Calculations with rVV10 in the unnamed code gave formation energy, density and volume per atom for 10 crystals of space group P3m1. The results are listed below. Unlike the other values, the mean atomic mass is fixed by the formula.

| crystal | formation energy (eV/atom) | density (g/cm³) | mean atomic mass (u) | volume per atom (Å³) |
|---|---|---|---|---|
| Zr2Sn2SeS7 | −1.07 | 4.209 | 60.27 | 23.8 |
| Hf2Sn2SeS7 | −1.06 | 5.258 | 74.82 | 23.6 |
| TiMoSe2S2 | −0.94 | 4.939 | 60.98 | 20.5 |
| Ti2Sn2SeS7 | −0.90 | 3.979 | 53.05 | 22.1 |
| Hf4Te7S | −0.87 | 7.405 | 136.60 | 30.6 |
| TiMoTeSeS2 | −0.83 | 5.303 | 69.08 | 21.6 |
| TiMoTe2S2 | −0.72 | 5.573 | 77.19 | 23.0 |
| Ga8Se5S3 | −0.62 | 4.452 | 65.55 | 24.4 |
| Re2Mo2SeS7 | −0.61 | 6.377 | 72.31 | 18.8 |
| Si3Ge2Sn3C4 | 0.47 | 4.994 | 52.81 | 17.6 |

Where the density is higher, the mean atomic mass is mostly higher too. Si3Ge2Sn3C4 does not follow this. Its density is higher than that of Zr2Sn2SeS7, 4.994 g/cm³ against 4.209 g/cm³. Yet its mean atomic mass is lower: 52.81 u against 60.27 u. Density is mean atomic mass divided by volume per atom. For Zr2Sn2SeS7 the mean atomic mass is higher than for Si3Ge2Sn3C4. But the volume per atom is 23.8 Å³ against 17.6 Å³. The larger volume makes Zr2Sn2SeS7 the less dense crystal.